## Films that contain osmium and their calculated mean nearest-neighbour distance, density of states near the Fermi level and work function

The table gives the mean nearest-neighbour distance, density of states near the Fermi level and work function calculated for 9 films that contain osmium. The calculations were performed with VASP 6.6.1 at the PBEsol level.

```
crystal          crystal structure                    film  mean nearest-neighbour distance (Å)  DOS within 0.2 eV of the Fermi level (states/eV per atom)  work function (eV)
LiOsO3(11-20)                  R3c                   7.6 Å                                1.870                                                      0.429               5.284
LuYAgOs(110)                 F-43m                   9.7 Å                                2.834                                                      0.653               3.625
Os3Sb4As2(100)                   –  9 Å, As at the surface                                2.479                                                      0.589               4.905
BeOs4Si2Ge(110)                  –  8 Å, Ge at the surface                                2.448                                                      0.562               4.875
VBeOs4Si2(110)                   –   8 Å, V at the surface                                2.458                                                      0.697               4.898
Os3Sb4P2(100)                    –   9 Å, P at the surface                                2.421                                                      0.548               5.020
OsB2(100)                     Pmmn                   7.2 Å                                1.896                                                      0.316               5.159
OsO2(100)                   rutile                   4.5 Å                                1.918                                                      0.891               5.328
Os3Bi2Sb4(100)                   –  9 Å, Bi at the surface                                2.592                                                      0.721               4.389
```

A tendency for the mean nearest-neighbour distance to be smaller in crystals whose work function is larger can be seen in the table. An exception is found for Os3Sb4As2(100) and BeOs4Si2Ge(110). The work function of Os3Sb4As2(100) is larger (4.905 eV against 4.875 eV), yet its mean nearest-neighbour distance is larger (2.479 Å against 2.448 Å). The largest work function in the table is found for OsO2(100) (5.328 eV), and the smallest for LuYAgOs(110) (3.625 eV).